# Surface energy and mean nearest-neighbour distance of films that contain oxygen

For 17 films that contain oxygen, the surface energy and mean nearest-neighbour distance given below were calculated with MACE-MPA-0+D3(BJ), using MACE.

\begin{tabular}{lrrrr}
\hline
crystal & crystal structure & film & surface energy (J/m²) & mean nearest-neighbour distance (Å) \\
\hline
Li2ZrO3(010) & C2/c & 9.1 Å & 2.5 & 2.01 \\
HfO2(100) & P4\_2/nmc & 8.9 Å & 1.8 & 2.07 \\
ScInO3(11-20) & R3c & 8.1 Å & 1.7 & 2.06 \\
AlInO3(11-20) & R3c & 7.8 Å & 1.6 & 1.91 \\
LaLuO3(001) & Pnma & 11.6 Å & 1.5 & 2.20 \\
HfSnO4(010) & Cmmm & 10.2 Å & 1.4 & 2.03 \\
Lu2O3(10-11) & P-3m1 & 8.1 Å & 1.3 & 2.18 \\
MgZn2O3(010) & Imm2 & 9.7 Å & 1.3 & 1.94 \\
GeSnO4(110) & I4\_1md & 7.0 Å & 1.3 & 1.90 \\
InCuO2(11-20) & P6\_3/mmc & 8.4 Å & 1.1 & 1.92 \\
MgZnO2(110) & P4/mmm & 4.2 Å & 1.1 & 2.12 \\
ZnCdO2(010) & Cm & 8.5 Å & 1.0 & 2.01 \\
Ga2O3(10-11) & R-3c & 6.3 Å & 1.0 & 1.89 \\
Ca4Bi2O(100) & I4/mmm & 4.7 Å & 0.9 & 2.64 \\
GeO2(0001) & P3\_221 & 15.2 Å & 0.8 & 1.76 \\
SrSO3(010) & P2\_1/m & 10.5 Å & 0.7 & 1.74 \\
CsCuO(100) & Cmcm & 8.9 Å & 0.4 & 2.22 \\
\hline
\end{tabular}

In this table the mean nearest-neighbour distance and the surface energy show no clear relation. Li2ZrO3(010) and HfSnO4(010) differ little in mean nearest-neighbour distance, 2.01 Å compared with 2.03 Å, but considerably in surface energy, 2.5 J/m² compared with 1.4 J/m².